### Formation energy and volume per atom across crystals that contain hydrogen

The table below lists formation energy and volume per atom for 8 crystals that contain hydrogen. All values are calculated, using LDA in CP2K.

| crystal | structure | formation energy (eV/atom) | volume per atom (Å³) |
|---|---|---|---|
| MgH2O2 | P-3m1 | −1.98 | 7.55 |
| As3H5O10 | P-1 | −1.30 | 9.59 |
| TiHS2 | Cmcm | −1.18 | 14.25 |
| NiH | rock salt | −0.24 | 6.00 |
| Al3GaH12 | R-3m | −0.08 | 11.23 |
| Zn2PH | P-6m2 | 0.12 | 15.37 |
| GaIn3H12 | R-3m | 0.15 | 15.23 |
| SiH4 | Cmcm | 0.25 | 6.67 |

I see no clear link between volume per atom and formation energy in this table. The highest formation energy in the table belongs to SiH4 (0.25 eV/atom). The lowest belongs to MgH2O2 (−1.98 eV/atom).